**Crystals of four elements: minimum direct gap and effective electron mass**

The table below gives the minimum direct gap and effective electron mass of 8 crystals of four elements, calculated with optB88-vdW in VASP. Before these calculations, the structures had been relaxed with r2SCAN, which is not the method used for the values here. One column is not a result of the calculations at all: the mean atomic mass is given by the formula.

```
crystal,mean atomic mass (u),minimum direct gap (eV),electron mass (mₑ)
Sc2SiGeO7 (Cm),27.51,4.60,2.2
CaMgC2O6 (R-3),18.44,5.56,2.1
ZrHf2SnSe8 (I-42m),99.89,0.79,0.6
Ag2GePbTe4 (Ama2),125.75,0.65,0.6
ScPb2SbO6 (P4/mmm),67.71,2.36,0.3
CuAg2PS4 (I-4),54.81,1.21,0.2
Mg2HgSe2S (Cmc2_1),73.20,1.52,0.2
Al2Ga2As3P (P-4m2),56.14,1.18,0.1
```

Here minimum direct gap and mean atomic mass tend to go in opposite directions: where the minimum direct gap is larger, the mean atomic mass is mostly lower. The tendency does not hold everywhere. Take ScPb2SbO6 and CuAg2PS4: ScPb2SbO6 has the larger minimum direct gap, 2.36 eV against 1.21 eV, but its mean atomic mass of 67.71 u is higher than the 54.81 u of CuAg2PS4.

Here is a further case. Compare Mg2HgSe2S, whose minimum direct gap is 1.52 eV, with Al2Ga2As3P, whose minimum direct gap is 1.18 eV. Although Mg2HgSe2S has the larger minimum direct gap, its mean atomic mass of 73.20 u is higher than the 56.14 u found for Al2Ga2As3P. It helps to group the crystals. Those that contain oxygen, 3 in all, have a mean minimum direct gap of 4.17 eV, while the others come to 1.07 eV. If we sort the table by minimum direct gap, CaMgC2O6 comes out on top with 5.56 eV and Ag2GePbTe4 at the bottom with 0.65 eV.